We computed the band gap and effective hole mass of 14 crystals of four elements with r2SCAN+D3(BJ) in GPAW. The values are listed below. All structures were taken from an earlier relaxation with r2SCAN. No calculation is needed for the mean atomic mass, which follows from the formula.

| crystal | structure | band gap (eV) | mean atomic mass (u) | hole mass (mₑ) |
|---|---|---|---|---|
| CsGeIBr2 | P4/mmm | 0.552 | 98.4 | 0.059 |
| CsPbIBr2 | P4/mmm | 1.727 | 125.4 | 0.163 |
| Al3GaSbAs3 | Amm2 | 0.526 | 62.1 | 0.221 |
| AlGa2In3P6 | Cm | 1.406 | 58.1 | 0.235 |
| AlGaIn2P4 | Cm | 1.668 | 56.3 | 0.241 |
| MgCdSi2As4 | I-4 | 1.581 | 61.6 | 0.250 |
| GaIn3Cd2S8 | C2 | 1.377 | 64.0 | 0.561 |
| Ga3InCd2S8 | C2 | 1.516 | 57.5 | 0.622 |
| GaInCdS4 | Ama2 | 1.668 | 60.7 | 0.720 |
| CsHgAs3O6 | R3 | 2.018 | 59.5 | 0.940 |
| CsCaIBr2 | P4/mmm | 4.795 | 91.9 | 1.205 |
| NaAgGeS3 | P2_1 | 1.845 | 49.9 | 1.261 |
| CaHClO | P6_3mc | 6.120 | 23.1 | 1.474 |
| LiAgGeS3 | P2_1 | 2.051 | 47.3 | 1.627 |

Looking down the table, one sees that the band gap mostly follows the effective hole mass: crystals with a larger effective hole mass usually have a larger band gap. The trend does not hold for GaIn3Cd2S8 and CsPbIBr2. Although GaIn3Cd2S8 has the larger effective hole mass of the two (0.561 mₑ against 0.163 mₑ), its band gap is smaller than that of CsPbIBr2 (1.377 eV against 1.727 eV). The effective hole mass ranges from 0.059 mₑ for CsGeIBr2 to 1.627 mₑ for LiAgGeS3.